Computed maximum atomic spin moment and density of states near the Fermi level of films with (10-10) faces

Given below: maximum atomic spin moment and density of states near the Fermi level of 10 films with (10-10) faces. All values were calculated with PBEsol, using GPAW.

| crystal | crystal structure | film | max. spin moment of an atom (μB) | DOS within 0.2 eV of the Fermi level (states/eV per atom) |
|---|---|---|---|---|
| CoSn(10-10) | P6/mmm | 10.5 Å | 0.783 | 0.86 |
| Co2Rh(10-10) | P-3m1 | 8.9 Å | 1.834 | 1.26 |
| CoPd(10-10) | NiAs type | 6.9 Å | 1.956 | 1.18 |
| NbFe2(10-10) | P6_3/mmc | 8.1 Å | 2.073 | 1.52 |
| Mn2P(10-10) | P-62m | 15.6 Å | 2.575 | 0.86 |
| Cr3NiSb4(10-10) | P-3m1 | 10.3 Å | 2.874 | 0.61 |
| CrFeSb2(10-10) | P-3m1 | 3.4 Å | 3.010 | 1.15 |
| MnNiTe2(10-10) | P-3m1 | 6.9 Å | 3.419 | 0.60 |
| MnBi(10-10) | NiAs type | 7.3 Å | 3.430 | 0.53 |
| MnZnSe2(10-10) | P-3m1 | 13.0 Å | 4.060 | 0.32 |

Of all entries, NbFe2(10-10) has the highest density of states near the Fermi level and MnZnSe2(10-10) the lowest: 1.52 states/eV per atom and 0.32 states/eV per atom. Crystals with a larger maximum atomic spin moment mostly have a lower density of states near the Fermi level. Counterexample: NbFe2(10-10) and CoSn(10-10). Maximum atomic spin moment: 2.073 μB and 0.783 μB. Density of states near the Fermi level: 1.52 states/eV per atom and 0.86 states/eV per atom. So NbFe2(10-10) has the larger maximum atomic spin moment and yet the higher density of states near the Fermi level.